## A comparison of minimum optical phonon frequency, Young's modulus and transverse speed of sound for crystals of space group C2/m

The 13 crystals of space group C2/m in the table below are compared by their minimum optical phonon frequency, Young's modulus and transverse speed of sound, which were computed with UPET 0.3.1 at the PET-OMAD-S level.

| crystal | min. optical phonon at Γ (cm⁻¹) | Young's modulus (GPa) | transverse speed of sound (km/s) |
|---|---|---|---|
| ZrHfAu4 | 76 | 107.3 | 1.545 |
| Pb4Te2SeS | 41 | 64.3 | 1.753 |
| MgSn2Pb3Te6 | 28 | 58.4 | 1.770 |
| Ge4Te2SeS | -88 | 81.1 | 2.317 |
| ZrHfTi2S8 | 68 | 71.5 | 2.622 |
| Ta2Nb2V3N7 | -162 | 277.4 | 3.278 |
| Hf3Nb2N5 | 74 | 351.1 | 3.414 |
| Ta3NbC4 | 84 | 390.3 | 3.428 |
| ZrNb7N8 | 64 | 359.0 | 4.088 |
| Ti4Mo3N7 | 120 | 328.0 | 4.192 |
| NbReSi4 | 145 | 345.9 | 4.239 |
| Ti4Ta3VC8 | 136 | 409.4 | 4.275 |
| NbMoSi4 | 189 | 317.0 | 4.677 |

Of all the crystals in the table, Ti4Ta3VC8 has the highest Young's modulus at 409.4 GPa, while MgSn2Pb3Te6 has the lowest Young's modulus at 58.4 GPa. Crystals with a higher Young's modulus tend to have a higher transverse speed of sound as well, although this is a general tendency and not a strict rule.

When Ta3NbC4 and NbMoSi4 are compared, the tendency is reversed: Ta3NbC4 has the higher Young's modulus, 390.3 GPa against 317.0 GPa, yet its transverse speed of sound is lower, 3.428 km/s against 4.677 km/s. If the table is split into the 3 crystals that contain tellurium and the others, the mean Young's modulus is 67.9 GPa for the first group and 295.7 GPa for the second. Any negative entries among the phonon frequencies in the table represent imaginary frequencies. These tell us that the structure cannot be stable in this form.